The values below are calculated, not measured. They give the Debye temperature, Poisson's ratio and estimated Vickers hardness of 6 crystals that contain silicon, from LDA runs in Quantum ESPRESSO. The mean atomic mass needs no calculation. The formula fixes it.

```
crystal             elastic Debye temperature (K)  mean atomic mass (u)  Poisson's ratio  estimated Vickers hardness (GPa)
Si3C5 (P-43m)                              1298.4                    18            0.161                             34.28
SiGe (wurtzite)                             458.0                    50            0.218                              8.89
SiGe (zinc blende)                          460.7                    50            0.219                              8.99
SiGe (P3m1)                                 457.4                    50            0.220                              8.85
SiSn3C4 (P-43m)                             558.2                    54            0.231                             16.10
SiSn (Pmma)                                 304.9                    73            0.266                              5.26
```

Rank the crystals by estimated Vickers hardness, then by Debye temperature. The two rankings agree completely. Of all crystals here, Si3C5 has the highest Debye temperature. Its value is 1298.4 K. The lowest Debye temperature belongs to SiSn, with 304.9 K.